## On the defect formation energy and density of states near the Fermi level of point defects in crystals that contain silicon

For 9 point defects in crystals that contain silicon, the table gives the defect formation energy and density of states near the Fermi level. The values come from calculations with PBEsol, carried out in Quantum ESPRESSO.

| crystal | crystal structure | defect | defect formation energy (eV) | DOS within 0.4 eV of the Fermi level (states/eV per atom) |
|---|---|---|---|---|
| Si4Ge5Pb | R3m | Pb-on-Si antisite (site 4 of 4), cell of 30 atoms | 0.777 | 0.135 |
| SiGe2Pb | R3m | Pb-on-Si antisite, cell of 28 atoms | 0.220 | 0.162 |
| CoNiSi4 | Pmmn | N interstitial, cell of 25 atoms | 1.652 | 0.175 |
| CoNi3Si8 | Pmmm | Co interstitial, cell of 25 atoms | −0.059 | 0.195 |
| LaIrSi3 | I4mm | La vacancy, cell of 24 atoms | 4.765 | 0.334 |
| HfSi | Pnma | Si interstitial, cell of 33 atoms | 6.133 | 0.340 |
| ZrHfSi2 | Pmn2_1 | Zr vacancy, cell of 31 atoms | 4.121 | 0.369 |
| TiCoNiSi6 | P3m1 | Co-on-Si antisite (next to 3 Co, 6 Si and 1 Ti), cell of 36 atoms | 1.001 | 0.405 |
| Ni3Si | Cu3Au type | Si-on-Ni antisite, cell of 32 atoms | −0.635 | 0.506 |

Within this set, knowing the defect formation energy of a crystal says little about its density of states near the Fermi level. Among these crystals, the Si-on-Ni antisite in Ni3Si reaches the highest density of states near the Fermi level. The crystal with the lowest density of states near the Fermi level is the Pb-on-Si antisite in Si4Ge5Pb. Only neutral defects are treated. The pure elements serve as the source and sink for the atoms exchanged.